# A comparison of lattice parameter a, density, lattice parameter b and formation energy across crystals of space group C2/m that contain platinum

The table below lists the lattice parameter a, density, lattice parameter b and formation energy of 7 crystals of space group C2/m that contain platinum, as calculated with LDA in Quantum ESPRESSO.

| crystal | a (Å) | density (g/cm³) | b (Å) | formation energy (eV/atom) |
|---|---|---|---|---|
| Ni6Pt | 10.609 | 11.990 | 2.5320 | −0.0002 |
| CoNi6Pt7 | 8.026 | 16.842 | 3.7566 | −0.0768 |
| Ti4ZnPt | 10.123 | 8.313 | 3.0908 | −0.4517 |
| Zr4ZnPt | 11.140 | 9.110 | 3.2955 | −0.4644 |
| Hf4ZnPt | 11.223 | 14.717 | 3.2091 | −0.4854 |
| Sc4ZnPt | 11.610 | 6.349 | 3.2314 | −0.5212 |
| Co2PdPtO4 | 11.810 | 10.241 | 2.7833 | −1.1671 |

The lattice parameter a ranges from 8.026 Å for CoNi6Pt7 to 11.810 Å for Co2PdPtO4. As a rule, though with some exceptions, the crystals with a larger lattice parameter a are those with a lower formation energy. Ni6Pt departs from this tendency. Its lattice parameter a is larger than that of CoNi6Pt7 (10.609 Å against 8.026 Å), yet its formation energy is higher (−0.0002 eV/atom against −0.0768 eV/atom). In the series Ti4ZnPt 10.123 Å, Zr4ZnPt 11.140 Å, Hf4ZnPt 11.223 Å, a single element is replaced by the next one down its group, and the lattice parameter a rises at each step.